**Mean nearest-neighbour distance and work function in a set of films with (001) faces**

The following table gives the mean nearest-neighbour distance and work function for 13 films with (001) faces. The values are results of PBE calculations run in Quantum ESPRESSO 7.5.

```
crystal      crystal structure                     film  mean nearest-neighbour distance (Å)  work function (eV)
Pd2Pt(001)              I4/mmm                   17.8 Å                               2.7805               5.040
ReP3(001)                 Pnma                   12.9 Å                               2.2706               4.810
RhSe2(001)                Pa-3                    6.1 Å                               2.4886               4.799
ScAu2(001)                   –  13 Å, Au at the surface                               2.9040               4.762
Fe(001)                    fcc                    8.7 Å                               2.4627               4.759
NiSi(001)                P2_13                    4.5 Å                               2.2997               4.730
CoTe2(001)                Pnnm                    9.8 Å                               2.4777               4.682
Ni2Cu3(001)                  –  13 Å, Ni at the surface                               2.4640               4.518
WMo2(001)                 Fmmm                   20.2 Å                               2.7081               4.501
AuSn4(001)                   –  10 Å, Sn at the surface                               2.8293               4.300
Co(001)                  Fd-3m                    4.3 Å                               2.2880               4.254
Zr(001)                    fcc                   11.3 Å                               3.1040               3.828
Nb(001)                    bcc                    6.6 Å                               2.7804               3.653
```

Within this set, the work function shows no evident dependence on the mean nearest-neighbour distance.